For 11 crystals that contain barium, the table gives the effective hole mass and volume per atom as calculated with PBE in the unnamed code. The column of mean atomic mass needs no calculation. We read it off the formula. Volumes from PBE tend to be slightly larger than measured volumes. The densities therefore come out slightly too low. These calculations do not show which of the crystals can actually be made, and some are known only on paper.

| crystal | hole mass (mₑ) | volume per atom (Å³) | mean atomic mass (u) |
|---|---|---|---|
| Ba2NaTlI6 (P4/mmm) | 1.790 | 60.66 | 126 |
| BaCdAsF (P4/nmm) | 0.373 | 23.97 | 86 |
| BaSrAg4O4 (C2) | 0.759 | 19.54 | 72 |
| Ba3In2O6 (I4/mmm) | 1.039 | 17.85 | 67 |
| Ba3CaZn2N4 (Amm2) | 0.760 | 21.49 | 64 |
| BaCaHfTiO6 (F-43m) | 1.252 | 13.35 | 50 |
| BaSrO4 (P4/mmm) | 2.595 | 15.80 | 48 |
| K2BaSi4 (Ima2) | 1.065 | 30.87 | 47 |
| BaTiO3 (P6_3/mmc) | 2.602 | 13.47 | 47 |
| BaHfAl2O6 (P4/mmm) | 2.051 | 10.69 | 47 |
| Ba2H3S6N (P-62m) | 4.029 | 22.24 | 40 |

The effective hole mass ranges from 0.373 mₑ for BaCdAsF to 4.029 mₑ for Ba2H3S6N. Crystals with a higher mean atomic mass mostly have a smaller effective hole mass. Ba2NaTlI6 and Ba3CaZn2N4 break the tendency. The mean atomic mass is higher for Ba2NaTlI6 (126 u, against 64 u), while the effective hole mass is larger for Ba2NaTlI6 (1.790 mₑ, against 0.760 mₑ).